### Computed minimum direct gap and volume per atom, crystals of space group I-4m2

For 21 crystals of space group I-4m2 I calculated the minimum direct gap and volume per atom with LDA, using VASP. The results are in the table.

```
crystal     minimum direct gap (eV)  volume per atom (Å³)
Cd3Te2Se                        0.4                 31.11
Si5Ge                           0.5                 20.23
Cd3SeS2                         0.7                 25.14
YNbSiGeS8                       0.8                 21.01
AlIn6P7                         0.9                 24.08
Zn3Te2Se                        1.0                 25.23
MgCd4SeS4                       1.1                 24.22
MgZn4O5                         1.1                 11.43
Ga2InP3                         1.2                 21.27
Al2GaAs3                        1.3                 22.37
Al3As2P                         1.7                 21.68
MgZn4S5                         2.3                 19.29
Mg2Zn3SeS4                      2.3                 20.50
TaAlO4                          2.4                 11.25
HfGe2SnO8                       2.5                 11.41
YNbSiGeO8                       3.2                 11.19
TaNbGa2O8                       3.3                 10.81
LuScNb2O8                       3.5                 13.04
HfGeO4                          3.6                 11.97
Hf2TiSiO8                       3.8                 11.10
ZrHfGe2O8                       4.1                 11.38
```

Sorting by volume per atom roughly reverses the order by minimum direct gap, since larger volumes per atom tend to come with smaller minimum direct gaps. I note MgCd4SeS4 against Si5Ge as an exception: the volume per atom is 24.22 Å³ vs. 20.23 Å³, so the volume per atom of MgCd4SeS4 is larger, while its minimum direct gap, 1.1 eV, is larger than the 0.5 eV I get for Si5Ge.

Likewise, Mg2Zn3SeS4 does not follow the trend when set against MgZn4O5: with 20.50 Å³ its volume per atom is larger than the 11.43 Å³ of MgZn4O5, and still its minimum direct gap is larger (2.3 eV vs. 1.1 eV). The volume per atom ranges from 10.81 Å³ for TaNbGa2O8 to 31.11 Å³ for Cd3Te2Se. The volume per atom is almost equal for HfGe2SnO8 and ZrHfGe2O8, 11.41 Å³ against 11.38 Å³, yet the minimum direct gap differs clearly, 2.5 eV against 4.1 eV.